Calculated shear modulus and Grüneisen parameter, crystals that contain cadmium

This data set holds 11 crystals that contain cadmium with their shear modulus and Grüneisen parameter, all calculated with PET-OMAD-S using UPET.

\begin{tabular}{lrr}
\hline
crystal & shear modulus (GPa) & Grüneisen parameter at 300 K \\
\hline
GaInCdTe4 (I-4) & 16.7 & 0.506 \\
MgCdGe2O6 (R3) & 73.0 & 1.296 \\
ZnCdTe2 (R3m) & 18.1 & 0.676 \\
LiCdP (half-Heusler) & 36.4 & 1.634 \\
Cd2SeS (Cm) & 15.5 & 0.428 \\
Mg3CdTe4 (Cm) & 11.7 & 0.287 \\
ZnCdSeS (R3m) & 21.9 & 0.698 \\
MgCdS2 (R3m) & 16.9 & 0.547 \\
ZnCd3Te4 (P-43m) & 16.1 & 0.930 \\
CdPb2S3 (P-3m1) & 23.2 & 2.158 \\
CdS (zinc blende) & 16.5 & 0.406 \\
\hline
\end{tabular}

Of all entries, MgCdGe2O6 had the highest shear modulus, at 73.0 GPa, and Mg3CdTe4 the lowest, at 11.7 GPa. In most pairs of crystals, the one with the higher shear modulus also had the larger Grüneisen parameter. An example that did not follow was MgCdS2 against ZnCd3Te4. The shear modulus was 16.9 GPa for MgCdS2 and 16.1 GPa for ZnCd3Te4, yet the Grüneisen parameter of MgCdS2 (0.547) was smaller than that of ZnCd3Te4 (0.930). MgCdGe2O6 compared with CdPb2S3 is an exception too. Although the shear modulus of MgCdGe2O6 is higher (73.0 GPa against 23.2 GPa), its Grüneisen parameter is smaller: 1.296 against 2.158.